## Calculated minimum direct gap, effective electron mass and bulk modulus of crystals of space group P4mm

The table covers 17 crystals of space group P4mm. Their minimum direct gap, effective electron mass and bulk modulus were obtained from calculations with PBEsol in VASP 6.6.1.

```
crystal      minimum direct gap (eV)  electron mass (mₑ)  bulk modulus (GPa)
CsKHCl                          3.19               0.842                  13
Ba2HfTiO6                       2.49               0.628                 157
BaSrCu2S2F2                     1.66               0.515                  73
SrTaNO2                         0.93               0.455                 158
Ba2TiPbO6                       1.57               0.438                 123
Cs2LiAgCl4                      3.30               0.384                  20
CsKIBr                          3.96               0.361                  10
MoTeO6                          1.35               0.338                 181
Sr2TiPbO6                       1.41               0.307                  79
Sr2Cu2SeSF2                     1.47               0.284                  72
YScIn2N4                        0.56               0.280                 179
Li2Cu2TeSe                      0.82               0.237                  49
YSc2InN4                        0.31               0.236                 182
SrMg2N2                         1.37               0.223                  77
Rb2Ca2SbAs                      1.48               0.222                  20
Y2ScInN4                        0.33               0.208                 176
Na2Mg2SbP                       0.82               0.204                  33
```

Crystals with a larger minimum direct gap tend to have a lower bulk modulus. Ba2HfTiO6 and Na2Mg2SbP do not follow this: Ba2HfTiO6 has the larger minimum direct gap (2.49 eV against 0.82 eV), but its bulk modulus is higher (157 GPa against 33 GPa).